### Calculated basal-plane product of resistivity and mean free path, net spin moment per atom and basal-plane Drude plasma energy of crystals of the CdI2 type

For 9 crystals of the CdI2 type, the basal-plane product of resistivity and mean free path, net spin moment per atom and basal-plane Drude plasma energy given below were obtained from PBEsol calculations performed with VASP.

\begin{tabular}{lrrr}
\hline
crystal & basal-plane product of resistivity and mean free path (×10⁻¹⁶ Ω m²) & net moment per atom (μB) & basal-plane Drude plasma energy (eV) \\
\hline
Co2Cu & 6.432 & 1.06 & 6.5 \\
FeCo2 & 5.723 & 1.86 & 6.1 \\
Co2Ru & 3.966 & 0.87 & 7.8 \\
Ni2Pt & 4.518 & 0.52 & 7.1 \\
Ni2Rh & 4.370 & 0.63 & 7.0 \\
CoRu2 & 3.892 & 0.31 & 8.4 \\
Al2Co & 9.354 & 0.13 & 5.4 \\
CoCu2 & 6.144 & 0.47 & 6.7 \\
Co2Rh & 4.758 & 1.28 & 7.1 \\
\hline
\end{tabular}

We find no systematic dependence of the net spin moment per atom on the basal-plane Drude plasma energy among these crystals. The largest net spin moment per atom in the table is that of FeCo2, at 1.86 μB, whereas Al2Co, at 0.13 μB, has the smallest.